**Mean nearest-neighbour distance, degree of spin polarisation near the Fermi level and formation energy calculated for crystals of two elements**

For this part of the report, 6 crystals of two elements were calculated with r2SCAN in VASP, and their mean nearest-neighbour distance, degree of spin polarisation near the Fermi level and formation energy are given in the table.

| crystal | mean nearest-neighbour distance (Å) | degree of spin polarisation (%) | formation energy (eV/atom) |
|---|---|---|---|
| NbCo (CsCl type) | 2.667 | 28.22 | -0.1213 |
| FeS (rock salt) | 2.498 | 94.54 | -0.2902 |
| GaFe (CsCl type) | 2.544 | 72.78 | 0.0918 |
| TiAl (WC type) | 2.846 | 31.37 | -0.2723 |
| CoO (rock salt) | 2.105 | 99.42 | -0.9644 |
| VCl2 (fluorite) | 2.696 | 100.00 | -1.1240 |

I found that a higher degree of spin polarisation near the Fermi level usually went together with a lower formation energy. The trend was broken by GaFe and NbCo: although the degree of spin polarisation near the Fermi level of GaFe (72.78 %) was higher than that of NbCo (28.22 %), its formation energy (0.0918 eV/atom) was higher than that of NbCo (-0.1213 eV/atom). GaFe came out with the highest formation energy, 0.0918 eV/atom, and VCl2 with the lowest formation energy, -1.1240 eV/atom.